For 10 crystals that contain sulfur, the maximum zone-centre phonon frequency without LO shift, volume per atom and minimum optical phonon frequency were calculated with PET-OMat-S in UPET and collected in the table below.

```
crystal            max. phonon at Γ, no LO shift (cm⁻¹)  volume per atom (Å³)  min. optical phonon at Γ (cm⁻¹)
GaCo3SnS2 (R-3m)                                 439.38                 14.87                            85.80
Ti2FeSeS3 (Cm)                                   361.56                 15.96                           138.60
Ti4FeS8 (F-43m)                                  366.52                 19.11                            43.63
Ti2InS3 (P-3m1)                                  358.88                 19.44                           -25.13
Cu2ZnSnS4 (I-42m)                                326.26                 20.33                            73.21
Cu3AgAs4S4 (Pm)                                  359.40                 20.71                            31.61
MgGeSeS (R3m)                                    255.17                 20.78                            68.61
CaS3 (Pmm2)                                      317.61                 22.04                           -57.73
MgZn2Cd3S6 (P3m1)                                368.58                 23.61                            29.97
HfGe3Sn2S9 (Cmmm)                                392.14                 25.97                          -215.12
```

Crystals with a higher minimum optical phonon frequency tended to have a smaller volume per atom. Not every crystal followed this tendency. MgGeSeS, with a minimum optical phonon frequency of 68.61 cm⁻¹, had a higher minimum optical phonon frequency than Ti2InS3 (-25.13 cm⁻¹), yet its volume per atom of 20.78 Å³ was larger than the 19.44 Å³ of Ti2InS3. A mean volume per atom of 18.17 Å³ was found for the 3 crystals that contain titanium, compared with 21.19 Å³ for the remainder.

A negative entry among the tabulated phonon frequencies marked an imaginary mode and meant that the structure was not stable in this form.